## Table of density and volume per atom for crystals that contain thallium

Each row gives the density and volume per atom of one of 10 crystals that contain thallium, as calculated with PBE in the unnamed plane-wave code.

| crystal | structure | density (g/cm³) | volume per atom (Å³) |
|---|---|---|---|
| TlCo2 | P6/mmm | 11.67 | 15.3 |
| TlB | rock salt | 10.26 | 17.4 |
| TlF | Fmmm | 8.54 | 21.7 |
| LaTaTl3 | P4/mmm | 9.93 | 31.2 |
| Tl3As2 | R-3c | 8.09 | 31.3 |
| Tl2Cl | cubic Laves | 7.43 | 33.1 |
| YTl3Pb | Pm-3m | 7.69 | 39.3 |
| MgTl4 | P6/mmm | 6.89 | 40.6 |
| RbTl | CsCl type | 5.31 | 45.3 |
| Tl2I5 | F-43m | 3.64 | 68.0 |

Where the volume per atom is larger, the density is mostly lower. The tendency fails for LaTaTl3 and TlF. Although LaTaTl3 has the larger volume per atom (31.2 Å³ against 21.7 Å³), its density is higher (9.93 g/cm³ against 8.54 g/cm³). Density is mean atomic mass over volume per atom. For LaTaTl3 the larger volume per atom is outweighed by heavier atoms (187 u against 112 u), so LaTaTl3 is denser than TlF. Of all entries, Tl2I5 has the largest volume per atom, at 68.0 Å³, and TlCo2 the smallest, at 15.3 Å³.